# Band gap, electron affinity and ionisation energy of films that contain sulfur

All values in the following table come from PBE+D3 calculations in SIESTA and give the band gap, electron affinity and ionisation energy of 13 films that contain sulfur. The crystal structures used here had been relaxed beforehand with PBEsol.

| crystal | crystal structure | film | band gap (eV) | electron affinity (eV) | ionisation energy (eV) |
|---|---|---|---|---|---|
| MgZn3SeS3(010) | Cm | 9.7 Å | 2.9 | 3.236 | 6.13 |
| Zn5Se2S3(11-20) | R3m | 3.9 Å | 3.4 | 2.725 | 6.09 |
| MgCdTeS(11-20) | P3m1 | 4.3 Å | 2.9 | 2.999 | 5.94 |
| MgZn3HgS5(11-20) | R3m | 7.8 Å | 2.3 | 3.668 | 5.94 |
| Mg2Cd2HgS5(11-20) | R3m | 8.2 Å | 2.1 | 3.774 | 5.85 |
| Mg5SeS4(11-20) | R3m | 6.0 Å | 3.0 | 2.819 | 5.83 |
| ZnCd3Se2S2(11-20) | R3m | 10.3 Å | 1.8 | 4.069 | 5.82 |
| MgCd4Se4S(100) | Imm2 | 4.3 Å | 2.3 | 3.389 | 5.69 |
| MgHg4S5(100) | I-4m2 | 4.1 Å | 1.8 | 3.663 | 5.44 |
| Cd5Te4S(11-20) | R3m | 9.0 Å | 1.6 | 3.662 | 5.30 |
| Hg5Te4S(100) | Imm2 | 6.8 Å | 1.2 | 3.813 | 5.00 |
| LiCuS(101) | P4_2/mmc | 6.4 Å | 1.2 | 2.335 | 3.49 |
| Rb2S(010) | Pnma | 7.6 Å | 1.6 | 0.555 | 2.18 |

If we separate out the 5 crystals that contain selenium, their mean band gap is 2.7 eV, against 1.8 eV for the remainder of the table. The band gap and the ionisation energy broadly move together here, with a larger band gap typically paired with a higher ionisation energy. The tendency does not hold for Mg5SeS4(11-20) and MgZn3HgS5(11-20). Although the band gap of Mg5SeS4(11-20) is larger (3.0 eV against 2.3 eV), its ionisation energy is lower than that of MgZn3HgS5(11-20) (5.83 eV against 5.94 eV).